Calculated maximum atomic spin moment and maximum gap near the Fermi level of silicon vacancies in crystals that contain oxygen

The table collects calculated maximum atomic spin moment and maximum gap near the Fermi level for 9 silicon vacancies in crystals that contain oxygen. The method was PBE, and the program GPAW.

| crystal | crystal structure | defect | max. spin moment of an atom (μB) | max. gap near the Fermi level (eV) |
|---|---|---|---|---|
| Si2GeSnO8 | Cmmm | Si vacancy, cell of 23 atoms | 0.372 | 2.31 |
| Al2SiO5 | P-1 | Si vacancy (site 2 of 2), cell of 31 atoms | 0.527 | 4.33 |
| TaInSi2O8 | I-4m2 | Si vacancy (site 2 of 2), cell of 35 atoms | 0.455 | 3.15 |
| SnSiO4 | P-42_1m | Si vacancy, cell of 23 atoms | 0.374 | 1.95 |
| SiO2 | C222_1 | Si vacancy, cell of 35 atoms | 0.552 | 4.53 |
| SiGeO4 | P2/c | Si vacancy, cell of 23 atoms | 0.332 | 2.82 |
| Si5P6O25 | R-3 | Si vacancy (site 3 of 3), cell of 35 atoms | 0.440 | 5.19 |
| YTaSi2O8 | I-4m2 | Si vacancy (site 2 of 2), cell of 35 atoms | 0.425 | 2.84 |
| ZrHfSi2O8 | I-4m2 | Si vacancy (site 2 of 2), cell of 35 atoms | 0.502 | 3.74 |

As a rule, though not always, the crystals whose maximum gap near the Fermi level is larger are also those whose maximum atomic spin moment is larger. Not every pair fits, however. For the Si vacancy in SiGeO4 and the Si vacancy in SnSiO4 the maximum gap near the Fermi level is 2.82 eV and 1.95 eV, and the maximum atomic spin moment is 0.332 μB and 0.374 μB, so the larger maximum gap near the Fermi level here goes with the smaller maximum atomic spin moment. The maximum atomic spin moment ranges from 0.332 μB for the Si vacancy in SiGeO4 to 0.552 μB for the Si vacancy in SiO2. With a maximum gap near the Fermi level of 2.82 eV, the Si vacancy in SiGeO4 is very close to the Si vacancy in YTaSi2O8, at 2.84 eV. The maximum atomic spin moment is another matter: 0.332 μB for the Si vacancy in SiGeO4, 0.425 μB for the Si vacancy in YTaSi2O8.